Calculated values of the ionisation energy, electron affinity and minimum direct gap for 11 films with (11-20) faces are collected in the table. The calculations used HSE06 in the unnamed code. The crystal structures were relaxed beforehand with PBE, a different method from the one used for these values.

| crystal | crystal structure | film | ionisation energy (eV) | electron affinity (eV) | minimum direct gap (eV) |
|---|---|---|---|---|---|
| Sn4PbTe2S3(11-20) | R3m | 8.6 Å | 4.817 | 3.40 | 1.5 |
| KBrO3(11-20) | R3m | 9.1 Å | 7.531 | 1.64 | 5.9 |
| CuScO2(11-20) | P6_3/mmc | 6.5 Å | 5.091 | 1.63 | 3.5 |
| YScInN3(11-20) | P3m1 | 10.1 Å | 4.157 | 2.28 | 1.9 |
| Al5P3N2(11-20) | R3m | 5.4 Å | 5.793 | 4.38 | 1.4 |
| ScInO3(11-20) | R3c | 10.9 Å | 7.507 | 4.18 | 3.3 |
| AlInCu2O4(11-20) | P-3m1 | 7.8 Å | 5.236 | 3.75 | 1.5 |
| BP(11-20) | R-3m | 6.4 Å | 5.664 | 4.57 | 1.3 |
| Ga5As4P(11-20) | R3m | 8.1 Å | 5.458 | 3.72 | 2.0 |
| In2AsP(11-20) | R3m | 4.3 Å | 5.669 | 3.32 | 2.3 |
| ScAlMgO4(11-20) | R3m | 6.5 Å | 6.842 | 1.73 | 5.1 |

In most cases, a crystal with a larger minimum direct gap has a smaller electron affinity. The tendency does not hold for ScInO3(11-20) and Sn4PbTe2S3(11-20): ScInO3(11-20) has the larger minimum direct gap, 3.3 eV against 1.5 eV, but a larger electron affinity, 4.18 eV against 3.40 eV. Of all the crystals listed, BP(11-20) has the largest electron affinity (4.57 eV) and CuScO2(11-20) the smallest (1.63 eV).